Crystals of three elements and their elastic constant C12, formation energy, elastic constant C44 and elastic constant C11

We have now calculated the elastic constant C12, formation energy, elastic constant C44 and elastic constant C11 for 10 crystals of three elements, using PET-OMat-S in UPET 0.3.1, and the results are collected in the table.

| crystal | C12 (GPa) | formation energy (eV/atom) | C44 (GPa) | C11 (GPa) |
|---|---|---|---|---|
| CoRu3Mo3 (R3m) | 202 | 0.1711 | 86.26 | 391.21 |
| NiRu2Mo (P-6m2) | 176 | 0.0961 | 96.61 | 379.57 |
| MnCoNi6 (R-3m) | 136 | 0.0585 | 19.40 | 292.01 |
| FeCo8Ni (P3m1) | 104 | 0.0130 | 74.24 | 276.24 |
| MnCo6Ni5 (P3m1) | 112 | 0.0040 | 74.37 | 300.37 |
| VRuSb (half-Heusler) | 126 | -0.2044 | 34.39 | 214.67 |
| NbAl2Ni (I-4m2) | 136 | -0.2756 | 37.09 | 186.44 |
| Mg2ZnPd (P4/mmm) | 62 | -0.4274 | 53.39 | 78.67 |
| TiAl2Pt (Heusler) | 117 | -0.6209 | 49.74 | 177.02 |
| K8SeS3 (Pm-3m) | 10 | -1.0771 | 7.38 | 30.46 |

Where the elastic constant C11 is higher, the formation energy is usually higher too. Compare MnCo6Ni5 with MnCoNi6. The elastic constant C11 is higher for MnCo6Ni5 (300.37 GPa against 292.01 GPa), but the formation energy of MnCo6Ni5 is lower (0.0040 eV/atom against 0.0585 eV/atom). Of the crystals in the table, CoRu3Mo3 has the highest formation energy, at 0.1711 eV/atom, and K8SeS3 the lowest, at -1.0771 eV/atom. Splitting the table, we find a mean formation energy of 0.0617 eV/atom for the 4 crystals that contain cobalt and -0.4182 eV/atom for the others.